# The surface energy, mean nearest-neighbour distance and ionisation energy of films with (11-20) faces from calculation

Each of the 11 films with (11-20) faces in the table has been treated with PBE+D3 in CP2K, and the surface energy, mean nearest-neighbour distance and ionisation energy given there are the results of these calculations.

```
crystal	crystal structure	film	surface energy (J/m²)	mean nearest-neighbour distance (Å)	ionisation energy (eV)
Si2GeSnC2(11-20)	P3m1	3.5 Å	0.800	1.9298	4.5
BaGeF6(11-20)	R-3m	7.5 Å	0.345	1.9579	9.1
Ga2AsN(11-20)	R3m	5.5 Å	0.607	2.0659	4.9
LaLuO3(11-20)	P3m1	7.5 Å	1.272	2.1908	4.1
Zn3SeS2(11-20)	P3m1	5.8 Å	0.651	2.3148	5.8
GaInSbP(11-20)	R3m	4.2 Å	0.538	2.4636	5.1
CdHgSeS(11-20)	R3m	4.3 Å	0.347	2.5301	5.7
CdPbS2(11-20)	R-3m	6.0 Å	0.700	2.6167	4.6
Ge2SnPb(11-20)	P3m1	4.5 Å	0.577	2.7006	4.8
HgCdTe2(11-20)	P3m1	4.6 Å	0.245	2.7805	5.3
InSb(11-20)	wurtzite	9.4 Å	0.438	2.8454	4.7
```

The table shows a general tendency for the surface energy to decrease with increasing ionisation energy, even if individual crystals depart from it. Counter to this trend, the ionisation energy of Zn3SeS2(11-20) (5.8 eV) is higher than that of InSb(11-20) (4.7 eV), and yet the surface energy of Zn3SeS2(11-20) (0.651 J/m²) is higher than that of InSb(11-20) (0.438 J/m²). Of the crystals listed, BaGeF6(11-20) has the highest ionisation energy, at 9.1 eV, and LaLuO3(11-20) the lowest, at 4.1 eV.